## Calculated minimum direct gaps for crystals that contain carbon

For 14 crystals that contain carbon, the table gives the minimum direct gaps as calculated with HLE17 using VASP. Structural relaxation preceded these calculations and used r2SCAN+D3(BJ). The mean atomic mass is not a calculated result but follows from the formula.

\begin{tabular}{lrrr}
\hline
crystal & structure & mean atomic mass (u) & minimum direct gap (eV) \\
\hline
SiAs2C & Pmn2\_1 & 47.48 & 0.7 \\
C4S3Br4 & P-1 & 42.17 & 1.8 \\
C4S3Cl4 & P-1 & 26.00 & 2.3 \\
SiP2C & Pmn2\_1 & 25.51 & 0.5 \\
SnH9C3I & P2\_1/m & 20.77 & 4.4 \\
FeC5O5 & C2/c & 17.81 & 3.6 \\
SnH9C3Br & P2\_1/m & 17.41 & 5.1 \\
TeH5C9ClO & P-1 & 17.19 & 1.0 \\
SiCN2 & Pmn2\_1 & 17.03 & 3.0 \\
H3SeC4 & P2\_1/c & 16.25 & 2.6 \\
H2C3S2 & P2\_1/c & 14.60 & 1.8 \\
H5SeC9ClO & P-1 & 14.33 & 1.3 \\
SnH9C3Cl & P2\_1/m & 14.23 & 5.5 \\
H5C9SClO & P-1 & 11.57 & 1.5 \\
\hline
\end{tabular}

- Across these crystals, the minimum direct gap gives no clear guide to the mean atomic mass.
- At 5.5 eV, the minimum direct gap of SnH9C3Cl is the largest in the table. That of SiP2C, at 0.5 eV, is the smallest.
- For the 3 crystals that contain tin, the mean minimum direct gap comes to 5.0 eV. For the others it comes to 1.8 eV.
- Down one group of the periodic table, the minimum direct gap falls at every step: SnH9C3Cl 5.5 eV, SnH9C3Br 5.1 eV, SnH9C3I 4.4 eV.